We calculate the density, mean nearest-neighbour distance and formation energy of 14 crystals that contain titanium with PET-OMat-S, using UPET, and collect the values in the table below. Unlike the other values, the mean atomic mass follows from the formula and requires no calculation.

```
crystal,structure,density (g/cm³),mean nearest-neighbour distance (Å),mean atomic mass (u),formation energy (eV/atom)
TiAlPt,P6_3/mmc,9.65,2.62,90,-0.9236
Ti3Ta2Cu5,P3m1,9.07,2.66,82,0.1391
TiMo2,P2_1/m,8.32,2.70,80,-0.0770
TiCo5,R32,8.32,2.49,57,-0.1111
Ti2Nb3Ge3,P6_3/mcm,7.49,2.64,74,-0.5890
Ti2CuRu,P4/mmm,7.41,2.66,65,-0.3998
Hf3Ti4NbSi8,Pmm2,6.73,2.63,65,-0.4648
Ti5TaC4,P3m1,6.20,2.11,47,-0.6894
Ti2Mo2Si3Ge,Pm,6.03,2.57,56,-0.3319
Ti3TaSi6Ge2,C2,5.98,2.57,53,-0.4779
ZrTiSiGe,P2_1,5.86,2.57,60,-0.7575
Ti3AlN4,Pm-3m,5.00,2.11,28,-1.5593
Ba2TiVS6,P-3m1,4.13,2.59,57,-1.5121
TiGe,zinc blende,4.00,2.53,60,0.4179
```

Crystals with a higher mean atomic mass tend to have a larger mean nearest-neighbour distance as well, though the relation is not strict. An exception is TiAlPt: its mean atomic mass of 90 u is higher than that of Ti2CuRu (65 u), while its mean nearest-neighbour distance of 2.62 Å is smaller than that of Ti2CuRu (2.66 Å). The same happens for TiCo5 and Ti3TaSi6Ge2. Here TiCo5 has the higher mean atomic mass of the two, 57 u against 53 u for Ti3TaSi6Ge2, and yet its mean nearest-neighbour distance is smaller, at 2.49 Å compared with 2.57 Å.